### Calculated formation energy, mean nearest-neighbour distance and density for crystals that contain osmium

Here we have 10 crystals that contain osmium, and the table gives their formation energy, mean nearest-neighbour distance and density as we calculate them with SevenNet-l3i5 in SevenNet. The formula alone fixes the mean atomic mass, so that column needs no calculation.

```
crystal,mean atomic mass (u),formation energy (eV/atom),mean nearest-neighbour distance (Å),density (g/cm³)
LaOs3Si2 (P6/mmm),127.63,-0.451,2.61,12.27
Na2OsS4 (P-62m),52.06,-0.429,2.50,4.20
Ga3Os (P4_2/mnm),99.85,-0.262,2.48,9.03
OsSe2 (Pnnm),116.06,-0.151,2.47,10.25
MgOsP2 (R3m),69.12,-0.091,2.30,5.53
Rb2LiOs2O6 (R-3),59.48,-1.210,2.19,6.50
Os2Bi2O7 (Fd-3m),82.76,-1.051,2.08,10.59
CaOsO3 (I4/mcm),55.66,-1.688,2.07,7.76
Na2OsO4 (P-62m),42.89,-1.353,2.04,5.78
Ru3OsB8 (Amm2),48.33,-0.280,1.95,8.77
```

LaOs3Si2 has the largest mean nearest-neighbour distance in the table, 2.61 Å, and Ru3OsB8 has the smallest, 1.95 Å. If we compare any two crystals, the one with the larger mean nearest-neighbour distance most often has the higher mean atomic mass as well. Not every pair follows it. Na2OsS4 has a mean nearest-neighbour distance of 2.50 Å and Os2Bi2O7 one of 2.08 Å, but the mean atomic mass of Na2OsS4 is 52.06 u, which is lower than the 82.76 u of Os2Bi2O7. Na2OsS4 and Ga3Os have almost the same mean nearest-neighbour distance, 2.50 Å and 2.48 Å, but their mean atomic mass differs clearly: 52.06 u against 99.85 u.